## Volume per atom, minimum direct gap and formation energy in crystals that contain magnesium, calculated values

This table covers 7 crystals that contain magnesium. It shows the volume per atom, minimum direct gap and formation energy of each. The values were computed with PBEsol, using SIESTA 5.4.2.

| crystal | volume per atom (Å³) | minimum direct gap (eV) | formation energy (eV/atom) |
|---|---|---|---|
| MgMnO3 (I4/mcm) | 9.4 | 0.38 | −2.1953 |
| MgSn2Pb3Te6 (C2/m) | 31.8 | 0.60 | −0.4412 |
| NaMgP (P4/nmm) | 21.3 | 1.61 | −0.6230 |
| Mg2GaAgS4 (Pmn2_1) | 22.2 | 2.18 | −0.9986 |
| NaMg2AlTe4 (I-42m) | 34.0 | 2.20 | −0.7080 |
| Ca3MgO4 (Cmmm) | 12.6 | 3.89 | −3.1243 |
| MgZnF4 (P-42_1m) | 11.4 | 5.29 | −3.0335 |

Crystals with a larger volume per atom mostly have a higher formation energy as well. This is a tendency, not a strict rule. An exception: Ca3MgO4 has a volume per atom of 12.6 Å³, above the 9.4 Å³ of MgMnO3. Its formation energy, −3.1243 eV/atom, is lower than the −2.1953 eV/atom of MgMnO3. The highest formation energy belongs to MgSn2Pb3Te6, with −0.4412 eV/atom. The lowest belongs to Ca3MgO4, with −3.1243 eV/atom. Calculations of this kind do not show whether all of these crystals can be made. Some exist only on paper.